# Calculated density of states near the Fermi level and work function of films with (010) faces

The following table contains calculated values of the density of states near the Fermi level and work function for 6 films with (010) faces. The calculations were performed in SIESTA with WC. All crystal structures had been relaxed with r2SCAN before the present calculations were made.

\begin{tabular}{lrrrr}
\hline
crystal & crystal structure & film & DOS within 0.2 eV of the Fermi level (states/eV per atom) & work function (eV) \\
\hline
TiGe2(010) & Fddd & 10.7 Å & 0.53 & 4.5 \\
Nb2AsP(010) & Imm2 & 8.5 Å & 0.73 & 4.4 \\
HfWO4(010) & Cmmm & 6.9 Å & 0.58 & 3.5 \\
HfTaNbC3(010) & Imm2 & 9.0 Å & 0.24 & 3.4 \\
ZrTiNbN3(010) & Imm2 & 8.8 Å & 0.46 & 2.6 \\
HfTiN2(010) & Pmmn & 6.6 Å & 0.37 & 2.3 \\
\hline
\end{tabular}

- A tendency is apparent: where the work function is larger, the density of states near the Fermi level is usually higher as well.
- The tendency is not followed by TiGe2(010) and Nb2AsP(010). Here TiGe2(010) has the larger work function, 4.5 eV compared with 4.4 eV, while its density of states near the Fermi level of 0.53 states/eV per atom is lower than the value of 0.73 states/eV per atom for Nb2AsP(010).
- Separating the 3 crystals that contain hafnium from the rest gives mean densities of states near the Fermi level of 0.40 states/eV per atom and 0.57 states/eV per atom, respectively.
- At 0.73 states/eV per atom, the density of states near the Fermi level of Nb2AsP(010) is the highest in this set. That of HfTaNbC3(010), at 0.24 states/eV per atom, is the lowest.